Calculations with r2SCAN+rVV10, run in VASP, provide the mean nearest-neighbour distance and band gap of the 8 crystals that contain chlorine below. The formula gives the mean atomic mass directly. It is not an outcome of the calculations.

| crystal | mean nearest-neighbour distance (Å) | mean atomic mass (u) | band gap (eV) |
|---|---|---|---|
| Li2ClF (P4/mmm) | 2.28 | 17 | 7.2 |
| MgCl2 (CdI2 type) | 2.49 | 32 | 6.4 |
| CoCl2 (fluorite) | 2.63 | 43 | 1.6 |
| YCl (zinc blende) | 2.68 | 62 | 0.0 |
| SnCl2 (fluorite) | 2.97 | 63 | 2.9 |
| SnCl2 (CdI2 type) | 2.86 | 63 | 2.2 |
| InCl (Cmcm) | 2.82 | 75 | 1.1 |
| LaTeCl (P6_3mc) | 3.02 | 101 | 2.5 |

A larger mean nearest-neighbour distance generally goes along with a higher mean atomic mass in this table, although the trend is not strict. Compared with InCl, SnCl2 (fluorite) has a larger mean nearest-neighbour distance (2.97 Å against 2.82 Å) and still a mean atomic mass that is lower (63 u against 75 u). The mean nearest-neighbour distance ranges from 2.28 Å for Li2ClF to 3.02 Å for LaTeCl.